## Computed minimum direct gap, effective hole mass and effective electron mass of sheets that contain gallium

All 10 sheets that contain gallium in the table were calculated in VASP 6.6.1 with PBEsol, and the minimum direct gap, effective hole mass and effective electron mass given are the resulting values.

```
crystal        minimum direct gap (eV)  hole mass (mₑ)  electron mass (mₑ)
Ga4TeSe2S                        1.405            0.20               0.203
GaBCO                            1.344            0.39               0.476
Ga3P3H2                          1.333            0.22               0.133
Ga3P2N                           1.233            0.65               0.141
GaIn2Sb3S9                       1.231            0.50               0.180
AlGaIn2Te2Se2                    1.175            0.23               0.182
GaSnSbS4                         0.812            0.29               0.503
AlGaTl2Te2Se2                    0.764            0.23               0.162
Ga3As3H2                         0.733            0.13               0.094
AlGaAu2Te2Se2                    0.592            0.32               0.320
```

Across these crystals, the minimum direct gap and the effective electron mass do not appear to be related in any obvious way. GaBCO and Ga3P3H2 have almost the same minimum direct gap (1.344 eV and 1.333 eV), but their effective electron mass differs clearly: 0.476 mₑ against 0.133 mₑ.